Crystals that contain strontium: density of states near the Fermi level, formation energy and volume per atom

The table lists the density of states near the Fermi level, formation energy and volume per atom of 14 crystals that contain strontium, calculated with PBE in GPAW 26.7.0. PBE commonly overestimates volumes by a small amount, which lowers the calculated densities slightly.

| crystal | structure | DOS within 0.2 eV of the Fermi level (states/eV per atom) | formation energy (eV/atom) | volume per atom (Å³) |
|---|---|---|---|---|
| Sr2ZrRuO6 | P4/mmm | 0.2 | −2.50 | 13.471 |
| SrNb2PbO6 | P4/mmm | 0.3 | −2.42 | 13.440 |
| Sr2Zr2Sb3Cl3 | Amm2 | 0.2 | −1.17 | 31.236 |
| SrPd2AsP | P4mm | 0.3 | −0.77 | 19.607 |
| SrCoAgAs2 | P4/nmm | 0.5 | −0.55 | 19.474 |
| Sr2CuCBr | P4/mmm | 0.3 | −0.50 | 23.558 |
| BaSrZn2Ge2 | P-6m2 | 0.4 | −0.49 | 26.699 |
| SrGa4 | I4/mmm | 0.3 | −0.41 | 22.026 |
| SrLuAl4Ge4 | P2/m | 0.2 | −0.35 | 21.979 |
| SrZn2Ga2 | Imm2 | 0.4 | −0.34 | 20.998 |
| SrMgH4 | P4/mmm | 0.1 | −0.23 | 12.577 |
| SrRuN2 | P4/nmm | 0.6 | −0.10 | 14.575 |
| SrCdSi3 | I4mm | 0.3 | −0.09 | 21.606 |
| Sr3Ca | Cu3Au type | 1.3 | 0.01 | 51.640 |

Sr3Ca has the largest volume per atom of all entries, 51.640 Å³, while SrMgH4 has the smallest volume per atom, 12.577 Å³. The density of states near the Fermi level and the volume per atom show no systematic relation here.